**Screening crystals of space group I-42d that contain sulfur by lattice parameter a and elastic constant C33**

The lattice parameter a and elastic constant C33 shown below for 7 crystals of space group I-42d that contain sulfur were calculated with PBEsol, with every run done in Quantum ESPRESSO 7.5.

```
crystal   a (Å)  C33 (GPa)
SiS2     5.4992       47.7
MgCdS2   5.7280       73.4
AlAgS2   5.6289       88.5
GaCuS2   5.2764      120.6
ZnBeS2   5.1155      125.5
Al2CS    5.0092      170.2
B2CS     4.1295      477.8
```

There is a general trend for the lattice parameter a to fall as the elastic constant C33 rises, although it does not hold for every crystal. The rule does not hold for every pair. Although MgCdS2 has the higher elastic constant C33 (73.4 GPa, compared with 47.7 GPa for SiS2), its lattice parameter a of 5.7280 Å is larger than the 5.4992 Å of SiS2. The lattice parameter a ranges from 4.1295 Å for B2CS to 5.7280 Å for MgCdS2.